This table covers 10 crystals of space group Pmm2. Its columns give the density and formation energy. The numbers come from PBE+D3(BJ) calculations run in the unnamed code.

| crystal | density (g/cm³) | formation energy (eV/atom) |
|---|---|---|
| AlB3SbN3 | 3.74 | 0.040 |
| Cu6Te5S | 7.12 | −0.019 |
| GaB3P2N2 | 3.07 | −0.041 |
| AlB3P2N2 | 2.45 | −0.186 |
| ZnPbTeSe | 6.82 | −0.287 |
| WMo3S8 | 5.81 | −1.003 |
| NbMo3S8 | 5.03 | −1.048 |
| Nb3VS8 | 4.44 | −1.117 |
| Zr3TiSe8 | 5.29 | −1.137 |
| Ti3ReS8 | 4.54 | −1.144 |

Let us start with the formation energy. AlB3SbN3 has the highest formation energy in the table, at 0.040 eV/atom. Ti3ReS8 has the lowest, at −1.144 eV/atom. The formation energy and the density do not follow each other in any clear way. Knowing one does not tell you the other in this table. Some crystals contain boron. There are 3 of them. On average, their formation energy is −0.062 eV/atom. For the others, the average is −0.822 eV/atom.